Calculations with PBEsol in VASP gave the distance to the site's neighbours, change in volume per atom and maximum gap near the Fermi level of the 18 aluminium-doped crystals in this table.

```
crystal,crystal structure,defect,mean distance to neighbours (Å),change in volume (%),max. gap near the Fermi level (eV)
SnSiO4,Cmmm,"Al-doped, +1% biaxial strain in the (001) plane, cell of 24 atoms",1.945,-2.30,2.4
Y2ScInN4,R3m,"Al-doped, cell of 32 atoms",2.216,-1.91,0.7
CdPb3Se4,R-3m,"Al-doped, cell of 32 atoms",2.656,-1.81,0.2
Sc2O3,R-3c,"Al-doped, cell of 40 atoms",1.982,-1.70,4.2
Mg2SiO4,Imma,"Al-doped, cell of 28 atoms",1.930,-1.47,2.9
Si3Ge4Sn,P-43m,"Al-doped, cell of 32 atoms",2.436,-1.18,0.3
NaMnCl3,R-3,"Al-doped, cell of 30 atoms",2.371,-0.98,1.7
MgZnCd2Se4,Cm,"Al-doped, cell of 32 atoms",2.423,-0.35,1.1
Zn3Cd3Se2S4,P3m1,"Al-doped, cell of 36 atoms",2.371,-0.07,0.9
GaAgTe2,I-42d,"Al-doped, cell of 32 atoms",2.634,0.04,0.4
K2CdSe2O6,R-3m,"Al-doped, cell of 44 atoms",1.696,0.14,3.4
Ga3AsP2,P3m1,"Al-doped, cell of 24 atoms",2.376,0.19,1.2
Li2TiGeO5,P4/nmm,"Al-doped, cell of 36 atoms",1.764,0.32,3.7
Zn2Sn3O8,P6_3mc,"Al-doped, cell of 26 atoms",1.863,0.60,1.1
SiC,Imm2,"Al-doped, −3% biaxial strain in the (110) plane, cell of 32 atoms",1.949,0.74,0.7
SiGeO4,Cmmm,"Al-doped, +1% biaxial strain in the (001) plane, cell of 24 atoms",1.886,1.09,3.0
Si5SnC6,Pm,"Al-doped, cell of 24 atoms",1.997,1.25,1.0
C,diamond,"Al-doped, cell of 32 atoms",1.813,5.66,3.2
```

Al-doped CdPb3Se4 has the largest distance to the site's neighbours in the table, 2.656 Å. Al-doped K2CdSe2O6 has the smallest distance to the site's neighbours, 1.696 Å. As a tendency, the distance to the site's neighbours is smaller where the maximum gap near the Fermi level is larger.

The tendency does not hold for Al-doped Ga3AsP2 against Al-doped SiC. With a maximum gap near the Fermi level of 1.2 eV against 0.7 eV, Al-doped Ga3AsP2 still has a distance to the site's neighbours of 2.376 Å, which is larger than the 1.949 Å of Al-doped SiC. Likewise, Al-doped Sc2O3 has a larger maximum gap near the Fermi level than Al-doped Zn2Sn3O8, 4.2 eV compared with 1.1 eV, and still its distance to the site's neighbours is larger, 1.982 Å compared with 1.863 Å. The 7 crystals that contain oxygen have a mean distance to the site's neighbours of 1.867 Å, the others one of 2.295 Å.